A table of computed density, band gap and mean nearest-neighbour distance for crystals of three elements

This table gives computed density, band gap and mean nearest-neighbour distance for 17 crystals of three elements. The calculations used PBE+D3 as implemented in SIESTA. Unlike the other columns, the mean atomic mass comes from the formula. Calculations with PBE+D3 typically underestimate band gaps relative to measurement.

| crystal | structure | mean atomic mass (u) | density (g/cm³) | band gap (eV) | mean nearest-neighbour distance (Å) |
|---|---|---|---|---|---|
| InCuO2 | P6_3/mmc | 53 | 6.2 | 0.19 | 1.9422 |
| AlGa3Sb4 | P-43m | 90 | 5.0 | 0.22 | 2.6829 |
| Zn3CdO4 | P3m1 | 47 | 5.8 | 0.28 | 2.0068 |
| ZnGa2Te4 | Ama2 | 102 | 5.6 | 0.30 | 2.6445 |
| ZnCd3P8 | C222 | 54 | 4.2 | 0.67 | 2.3434 |
| Cd2SeS | R3m | 84 | 5.2 | 0.82 | 2.5696 |
| LiBC | P6_3/mmc | 10 | 2.2 | 0.87 | 1.8451 |
| ZnGa2Te4 | Aem2 | 102 | 5.6 | 0.90 | 2.6495 |
| Al4Se3S | P3m1 | 47 | 3.2 | 1.20 | 2.4404 |
| BiAsF10 | P4/m | 39 | 4.3 | 1.57 | 1.9300 |
| LuInO3 | C2/m | 68 | 8.0 | 2.24 | 2.1457 |
| LiAgCl2 | R-3m | 46 | 4.0 | 2.65 | 2.6309 |
| MgZnS2 | P-4m2 | 38 | 3.0 | 2.80 | 2.3748 |
| LaGaO3 | R-3c | 51 | 7.0 | 3.34 | 2.0825 |
| MgH2O2 | P-3m1 | 12 | 2.5 | 4.51 | 1.2059 |
| CaCO3 | R-3c | 20 | 2.7 | 4.99 | 1.5174 |
| RbCaF3 | cubic perovskite | 37 | 3.3 | 6.43 | 2.4383 |

The mean nearest-neighbour distance reaches its maximum of 2.6829 Å for AlGa3Sb4. Its minimum, 1.2059 Å, belongs to MgH2O2. Crystals with a higher mean atomic mass tend to have a larger mean nearest-neighbour distance. The trend is not strict. InCuO2 and RbCaF3 form an exception. InCuO2 leads in mean atomic mass, with 53 u against 37 u. Its mean nearest-neighbour distance is smaller nonetheless, with 1.9422 Å against 2.4383 Å.